The table below holds 13 point defects in crystals that contain magnesium. Its columns give the maximum gap near the Fermi level, change in volume per atom, maximum atomic spin moment and distance to the site's neighbours. The values come from calculations with PBEsol in VASP 6.6.1.

```
crystal    crystal structure                                          defect  max. gap near the Fermi level (eV)  change in volume (%)  max. spin moment of an atom (μB)  mean distance to neighbours (Å)
MgF2                    Pa-3                       O-doped, cell of 24 atoms                               4.639                   0.6                             0.698                            2.041
MgO                rock salt                       N-doped, cell of 32 atoms                               3.928                   1.0                             0.436                            2.127
Mg3Br4F2              I4/mmm                       S-doped, cell of 36 atoms                               2.396                  -0.9                             0.452                            2.574
MgCdS2                   R3m                      As-doped, cell of 28 atoms                               1.218                   1.2                             0.256                            2.604
Mg4Se3S                   Pm                      Sb-doped, cell of 32 atoms                               1.452                   2.6                             0.261                            2.777
MgZnO2                Pmn2_1  12.5% N, +1% biaxial strain in the (001) plane                               1.101                   0.4                             0.417                            1.983
MgSiN2                 I-42d                                          25% Al                               3.277                   2.9                             0.146                            1.874
MgTiO3                   R-3                      Al-doped, cell of 40 atoms                               3.470                  -1.2                             0.131                            1.954
MgCO3                   R-3c                       N-doped, cell of 30 atoms                               3.271                   0.9                             0.536                            1.312
MgZnGe2O6                 R3                      Au-doped, cell of 40 atoms                               1.073                   2.2                             0.496                            2.154
Mg3MnO4                Pm-3m                      Cr-doped, cell of 32 atoms                               0.978                  -0.3                             4.248                            2.094
Mg2SiGeN4                 Pc                       O-doped, cell of 32 atoms                               2.184                   1.2                             0.257                            2.003
MgZn3O4                   Pm                                         12.5% N                               0.948                   0.2                             0.351                            1.964
```

Of all crystals in the table, Sb-doped Mg4Se3S has the largest distance to the site's neighbours, at 2.777 Å. The smallest distance to the site's neighbours belongs to N-doped MgCO3, at 1.312 Å. The distance to the site's neighbours does not follow the maximum gap near the Fermi level in any clear way. Neither rises nor falls with the other. Split the table into two groups. The 7 crystals that contain oxygen average 1.941 Å in distance to the site's neighbours. The rest average 2.312 Å.